Below, density of states near the Fermi level and Fermi velocity for 9 crystals that contain ruthenium. All of it was calculated in VASP at the revTPSS level. We used structures already relaxed with r2SCAN and did not relax them again.

```
crystal   structure  DOS within 0.2 eV of the Fermi level (states/eV per atom)  mean Fermi velocity (×10⁵ m/s)
TaVRu2       P4/mmm                                                       0.94                           3.504
PdRu           R-3m                                                       1.40                           3.870
PdRu         P4/mmm                                                       1.51                           3.859
PdRu      CsCl type                                                       1.08                           4.887
NiPtRu2        Pmmm                                                       1.43                           2.971
CuRu2Sn     Heusler                                                       1.21                           3.452
RhRu3          Pmm2                                                       0.90                           5.031
TaCoIrRu       Pmmm                                                       0.82                           3.946
CoRu      CsCl type                                                       1.77                           3.351
```

Crystals with a higher Fermi velocity tend to have a lower density of states near the Fermi level, though not in every case. Take PdRu (R-3m) and TaVRu2: the Fermi velocity is higher for PdRu (R-3m) (3.870 ×10⁵ m/s against 3.504 ×10⁵ m/s), but the density of states near the Fermi level is higher (1.40 states/eV per atom against 0.94 states/eV per atom).